**Volume per atom, maximum zone-centre phonon frequency without LO shift, minimum optical phonon frequency and shear modulus for a set of crystals of space group Cm that contain arsenic**

Each row is one of 19 crystals of space group Cm that contain arsenic. The columns give the volume per atom, maximum zone-centre phonon frequency without LO shift, minimum optical phonon frequency and shear modulus. These are calculated values, obtained with PET-OMAD-S in UPET.

```
crystal	volume per atom (Å³)	max. phonon at Γ, no LO shift (cm⁻¹)	min. optical phonon at Γ (cm⁻¹)	shear modulus (GPa)
AlB5As3N3	10.4	905.3	176.8	108
WMoAs2P2	15.6	427.6	148.3	102
GaB5As3N3	10.5	905.8	145.7	104
TaNb3As2N2	13.8	507.7	134.5	131
InB5As3N3	12.1	1272.1	127.9	83
GaB4As5	15.1	666.2	84.4	85
ScAl2B5As8	16.8	614.7	71.9	43
Al3Ga2As2P3	21.3	426.4	71.7	41
TaNbAs2	17.5	272.3	71.6	59
AlIn2As2N	21.3	667.6	66.5	35
Al6SbAs3P2	22.9	417.5	57.5	36
Al4Sb2AsP	25.1	397.5	52.3	33
In5AsP2N2	21.4	523.5	49.9	35
In3B3As2P4	18.7	708.4	48.0	43
AlIn4As5	27.1	328.8	45.7	26
Ga3InSbAs3	25.5	253.2	44.0	30
Al2In6AsN7	15.4	718.9	38.0	44
Al5InSb5As	28.8	337.8	37.8	26
In4As2PN	23.9	451.3	34.2	28
```

The highest minimum optical phonon frequency belongs to AlB5As3N3 (176.8 cm⁻¹). The lowest minimum optical phonon frequency belongs to In4As2PN (34.2 cm⁻¹). As a rule of thumb, a higher shear modulus comes with a higher minimum optical phonon frequency in this table. Some crystals do not follow it.

The trend does not hold for Al2In6AsN7 and AlIn2As2N. Shear modulus: 44 GPa for Al2In6AsN7, 35 GPa for AlIn2As2N. Minimum optical phonon frequency: 38.0 cm⁻¹ for Al2In6AsN7, 66.5 cm⁻¹ for AlIn2As2N. So Al2In6AsN7 has the higher shear modulus, but its minimum optical phonon frequency is lower. For the 9 crystals that contain indium, the minimum optical phonon frequency averages 54.7 cm⁻¹. For the remaining crystals it averages 101.5 cm⁻¹. Going down the group for one element, the minimum optical phonon frequency falls without a break: AlB5As3N3 176.8 cm⁻¹, GaB5As3N3 145.7 cm⁻¹, InB5As3N3 127.9 cm⁻¹. Not all of these crystals may be possible to make. Calculations of this kind do not show this. Some exist only on paper.